# Worked example: minimum direct gap, elastic constant C13 and effective hole mass of crystals of space group P4/mmm

We start from 6 crystals of space group P4/mmm. For each of them the table gives the minimum direct gap, elastic constant C13 and effective hole mass, calculated at the r2SCAN+rVV10 level with the unnamed code. Keep in mind that these calculations say nothing about whether every one of these crystals can actually be made. Some are known only from calculations.

```
crystal,minimum direct gap (eV),C13 (GPa),hole mass (mₑ)
ZrTiPb2O6,2.71,110.3,0.462
HfAl2PbO6,3.49,129.8,0.474
ScPb2SbO6,2.74,97.8,0.625
CaHfAl2O6,3.38,122.5,0.821
SrHfAl2O6,3.25,119.8,1.736
MgHfAl2O6,3.68,126.8,1.761
```

Of the crystals in the table, HfAl2PbO6 has the highest elastic constant C13, 129.8 GPa, and ScPb2SbO6 has the lowest, 97.8 GPa. In most cases, the crystal with the higher elastic constant C13 also has the larger minimum direct gap.

A counterexample is found in ZrTiPb2O6 and ScPb2SbO6: 110.3 GPa against 97.8 GPa in elastic constant C13, so ZrTiPb2O6 has the higher elastic constant C13, but 2.71 eV against 2.74 eV in minimum direct gap, so its minimum direct gap is smaller. If we take only the 3 crystals that contain lead, we find a mean elastic constant C13 of 112.6 GPa, compared with 123.0 GPa for all others. In the series MgHfAl2O6 126.8 GPa, CaHfAl2O6 122.5 GPa, SrHfAl2O6 119.8 GPa, one element moves down its group of the periodic table, and the elastic constant C13 falls at each step.